Distance to the site's neighbours and change in volume per atom of point defects in crystals that contain iridium

Below, 20 point defects in crystals that contain iridium are listed together with their distance to the site's neighbours and change in volume per atom. All values were computed in UPET 0.3.1 with PET-MAD-S 1.6.

```
crystal	crystal structure	defect	mean distance to neighbours (Å)	change in volume (%)
YIr2Si2	P4/nmm	Hf-doped, cell of 30 atoms	3.1308	-1.116
VIr3	I4/mmm	Cu-doped, cell of 32 atoms	2.6985	-0.421
BaIrGe	P4/nmm	As-doped, cell of 48 atoms	2.4631	-0.261
ScNbIr6B	F-43m	Ta-doped, cell of 36 atoms	2.8303	-0.041
TaCo2Ir	P4/mmm	Pd-doped, cell of 32 atoms	2.6416	-0.019
Al3CuIr2Ru2	I-4m2	8.33% Ge	2.5632	0.086
AlIr2Si2	P-3m1	8.33% Cu	2.5858	0.222
Pt3IrSi2Ge2	Pm	12.5% As	2.7184	0.329
ScIrAs	P-62m	16.7% S	2.6339	0.383
Ir3Si	I4/mcm	12.5% Ge	2.5621	0.469
Ir3W	P6_3/mmc	Ag-doped, cell of 24 atoms	2.7746	0.592
AlIr	CsCl type	12.5% Ge	2.6100	0.682
Ir3S8	R-3	Se-doped, cell of 33 atoms	2.4135	0.855
LaIn5Ir	P4/mmm	Ag-doped, cell of 28 atoms	2.8555	1.283
TiIr2RuO8	Pmmm	F-doped, cell of 24 atoms	2.0884	1.482
Pt3IrMo4	Pmm2	25% Ta	2.7935	1.863
Pt3IrSi4	Pm	25% Ga	2.6356	2.034
SrIrP	P2_13	25% As	2.4087	2.298
IrS2	Pa-3	12.5% Sb	2.5927	6.568
Ti3IrSi4	Pm	12.5% Bi	2.9250	8.835
```

Among these crystals, Hf-doped YIr2Si2 has the largest distance to the site's neighbours (3.1308 Å) and F-doped TiIr2RuO8 the smallest distance to the site's neighbours (2.0884 Å). Neither a rising nor a falling trend of the change in volume per atom with the distance to the site's neighbours can be identified in these data. For Ir3Si with 12.5% Ge and IrS2 with 12.5% Sb, the distance to the site's neighbours is almost the same (2.5621 Å versus 2.5927 Å), whereas the change in volume per atom differs clearly (0.469 % versus 6.568 %).